# Calculated elastic constant C11 and Debye temperature of crystals of space group I-4m2

For this exercise we take 11 crystals of space group I-4m2 and tabulate their elastic constant C11 and Debye temperature, values that were calculated with PET-OMat-S+D3(BJ) using UPET.

\begin{tabular}{lrr}
\hline
crystal & C11 (GPa) & elastic Debye temperature (K) \\
\hline
Al2GaSbP2 & 128 & 366 \\
ZnHg2Te3 & 66 & 150 \\
Zn5Te3Se2 & 93 & 231 \\
Al6GaAs7 & 134 & 371 \\
Mg5TeSe4 & 70 & 222 \\
In2BAs2P & 118 & 296 \\
Zn3TeSe2 & 99 & 242 \\
ZnHg2S3 & 93 & 199 \\
Al2GaP2N & 210 & 554 \\
AlIn4As5 & 99 & 252 \\
CdHg4Te5 & 64 & 141 \\
\hline
\end{tabular}

Of all the crystals in the table, Al2GaP2N has the highest Debye temperature, 554 K, and CdHg4Te5 the lowest, 141 K. The elastic constant C11 and the Debye temperature tend to rise together: where the elastic constant C11 is higher, the Debye temperature is usually higher too.

One exception is ZnHg2S3 compared with Mg5TeSe4. Its elastic constant C11 of 93 GPa exceeds the 70 GPa of Mg5TeSe4, while its Debye temperature of 199 K is lower than the 222 K of Mg5TeSe4. The 3 crystals that contain gallium have a mean Debye temperature of 430 K, while the others average 217 K.